## Calculated volume per atom, density and formation energy of crystals that contain gallium

Below you will find 11 crystals that contain gallium, together with their volume per atom, density and formation energy. These numbers were calculated using UPET and PET-OMat-S+D3(BJ). Only the mean atomic mass column was not calculated in this way: it is taken from the formula.

| crystal | structure | volume per atom (Å³) | density (g/cm³) | formation energy (eV/atom) | mean atomic mass (u) |
|---|---|---|---|---|---|
| Ga3P3H2 | R3m | 17.322 | 3.64 | -0.2132 | 38.01 |
| AlGa3S6 | R3 | 17.830 | 3.99 | -0.7689 | 42.85 |
| AlGa3As2P2 | Cm | 21.474 | 4.33 | -0.3753 | 55.99 |
| GaInS2 | R3m | 23.679 | 4.36 | -0.6303 | 62.17 |
| Ga2InP3 | C222 | 21.873 | 4.39 | -0.3137 | 57.86 |
| Al6GaSb7 | I-4m2 | 29.089 | 4.42 | -0.0611 | 77.42 |
| Al3Ga2SbAs4 | R3m | 24.063 | 4.43 | -0.2678 | 64.18 |
| GaIn3S4 | P3m1 | 24.946 | 4.51 | -0.6105 | 67.80 |
| Ga8Te2SeS5 | P3m1 | 23.802 | 4.59 | -0.5470 | 65.77 |
| AlGa2InSe4 | P3m1 | 25.651 | 4.83 | -0.5477 | 74.64 |
| Ga2Se3 | Cc | 24.524 | 5.10 | -0.5692 | 75.27 |

The volume per atom ranges from 17.322 Å³ for Ga3P3H2 up to 29.089 Å³ for Al6GaSb7. In most cases, a crystal whose mean atomic mass is higher also has a larger volume per atom. Compared with Al3Ga2SbAs4, Ga8Te2SeS5 has the higher mean atomic mass (65.77 u against 64.18 u), yet its volume per atom of 23.802 Å³ is smaller than the 24.063 Å³ of Al3Ga2SbAs4. Averaged over the 3 crystals that contain phosphorus, the volume per atom is 20.223 Å³, compared with 24.198 Å³ for the remaining crystals.